# Ionisation energy, band gap and electron affinity in a set of films with (11-20) faces

This table collects PBE+D3 results for the ionisation energy, band gap and electron affinity of 12 films with (11-20) faces. I performed the calculations with CP2K. All structures were relaxed with PBE prior to the calculations reported here.

| crystal | crystal structure | film | ionisation energy (eV) | band gap (eV) | electron affinity (eV) |
|---|---|---|---|---|---|
| RbLaO2(11-20) | R-3m | 3.8 Å | 3.3 | 2.166 | 1.150 |
| LaLuO3(11-20) | P3m1 | 3.8 Å | 4.4 | 2.896 | 1.539 |
| La2SO2(11-20) | P-3m1 | 6.1 Å | 3.9 | 2.167 | 1.683 |
| CaZn2As2(11-20) | P-3m1 | 4.2 Å | 4.7 | 1.528 | 3.184 |
| Ga2In2AsP3(11-20) | R3m | 4.1 Å | 5.6 | 1.866 | 3.692 |
| GaInSb2(11-20) | R3m | 4.5 Å | 4.9 | 1.034 | 3.858 |
| In2PN(11-20) | P3m1 | 3.9 Å | 5.5 | 1.545 | 3.905 |
| MgZn3O4(11-20) | P3m1 | 6.6 Å | 6.0 | 1.773 | 4.228 |
| CdS(11-20) | wurtzite | 10.5 Å | 6.1 | 1.718 | 4.339 |
| AlGaInN3(11-20) | P3m1 | 4.9 Å | 5.1 | 0.748 | 4.359 |
| AlInO3(11-20) | R3c | 10.4 Å | 6.7 | 1.725 | 5.021 |
| ZnGeO3(11-20) | R3c | 10.2 Å | 7.0 | 1.070 | 5.940 |

Crystals with a larger electron affinity tend to have a higher ionisation energy as well. Compare AlGaInN3(11-20) and Ga2In2AsP3(11-20). The electron affinity of AlGaInN3(11-20) is larger (4.359 eV against 3.692 eV), but its ionisation energy is lower (5.1 eV against 5.6 eV), contrary to the tendency. At the upper end of the ionisation energy values lies ZnGeO3(11-20) with 7.0 eV. At the lower end lies RbLaO2(11-20) with 3.3 eV. The 3 crystals that contain lanthanum have a mean ionisation energy of 3.9 eV, against 5.7 eV for the rest.